## Calculated elastic constant C12, mean nearest-neighbour distance and elastic constant C44 for crystals of space group P-6m2 that contain selenium

The elastic constant C12, mean nearest-neighbour distance and elastic constant C44 shown here for 6 crystals of space group P-6m2 that contain selenium were obtained by calculation, with PBEsol as the method and GPAW 26.7.0 as the program.

| crystal | C12 (GPa) | mean nearest-neighbour distance (Å) | C44 (GPa) |
|---|---|---|---|
| Y4AsPSe3 | 52.81 | 2.785 | 7 |
| Y4P2Se3 | 66.48 | 2.776 | 11 |
| MgCuSe2 | 71.66 | 2.513 | 12 |
| Y4As2Se3 | 59.41 | 2.800 | 17 |
| MgZnSe2 | 65.17 | 2.513 | 24 |
| Pb3Te2Se | 34.47 | 3.150 | 32 |

If we compare the mean nearest-neighbour distance with the elastic constant C12, the one generally rises as the other falls, though not in every case. One exception is Y4P2Se3 compared with MgZnSe2. Although the mean nearest-neighbour distance of Y4P2Se3 is larger, at 2.776 Å against 2.513 Å, its elastic constant C12 of 66.48 GPa is higher than the 65.17 GPa of MgZnSe2.